# Substitution energy and distance to the site's neighbours across a set of iodine-doped crystals

Each row of the table belongs to one of 6 iodine-doped crystals and gives substitution energy and distance to the site's neighbours, calculated with optB88-vdW in CP2K 2026.2.

```
crystal     crystal structure                     defect  substitution energy (eV)  mean distance to neighbours (Å)
SnSb2Te4                 R-3m  I-doped, cell of 28 atoms                      −0.2                             3.30
PdTeSe                   P3m1  I-doped, cell of 27 atoms                       0.1                             2.79
PtSn2Se5S                P3m1  I-doped, cell of 36 atoms                       0.3                             2.81
W3MoTe2Se6               Pmm2  I-doped, cell of 24 atoms                       0.8                             2.81
ReSnS4                  P-6m2  I-doped, cell of 24 atoms                       1.3                             2.88
TaMoS4                  P-6m2  I-doped, cell of 24 atoms                       1.5                             2.81
```

- Of the crystals in the table, I-doped TaMoS4 has the highest substitution energy, 1.5 eV, and I-doped SnSb2Te4 the lowest substitution energy, −0.2 eV.
- Comparing the substitution energy with the distance to the site's neighbours row by row gives no clear pattern.
- On average, the substitution energy is 1.0 eV for the 3 crystals that contain sulfur and 0.2 eV for the others.